### Crystals that contain gallium and their shear modulus, mean nearest-neighbour distance, longitudinal speed of sound and elastic constant C13

This table holds the shear modulus, mean nearest-neighbour distance, longitudinal speed of sound and elastic constant C13 of 9 crystals that contain gallium. The numbers come from MACE-MPA-0 calculations run in MACE 0.3.16.

| crystal | shear modulus (GPa) | mean nearest-neighbour distance (Å) | longitudinal speed of sound (km/s) | C13 (GPa) |
|---|---|---|---|---|
| GaAlN2 (P3m1) | 105 | 1.92 | 8.183 | 70.44 |
| La2TiGaO6 (P4/mmm) | 86 | 2.12 | 6.783 | 139.68 |
| Al2GaCo3 (P4/mmm) | 103 | 2.48 | 6.747 | 136.62 |
| GaNi5P (P4/mmm) | 72 | 2.33 | 5.842 | 146.84 |
| GaB3As4 (P3m1) | 44 | 2.13 | 5.611 | 86.03 |
| Ga2CuAgO4 (P-6m2) | 53 | 1.98 | 5.610 | 74.81 |
| GaFe6Ge2 (P-62m) | 37 | 2.46 | 5.013 | 129.32 |
| AlGa4As5 (I-4) | 34 | 2.48 | 4.866 | 54.62 |
| NaEuGa6 (P4/mmm) | 22 | 3.02 | 3.362 | 28.34 |

Of all crystals in the table, NaEuGa6 has the largest mean nearest-neighbour distance (3.02 Å). GaAlN2 has the smallest mean nearest-neighbour distance (1.92 Å). As a rule, a larger mean nearest-neighbour distance comes with a lower longitudinal speed of sound. There may be exceptions. Compare Al2GaCo3 (mean nearest-neighbour distance 2.48 Å, longitudinal speed of sound 6.747 km/s) with Ga2CuAgO4 (mean nearest-neighbour distance 1.98 Å, longitudinal speed of sound 5.610 km/s). Al2GaCo3 has the larger mean nearest-neighbour distance, yet the higher longitudinal speed of sound.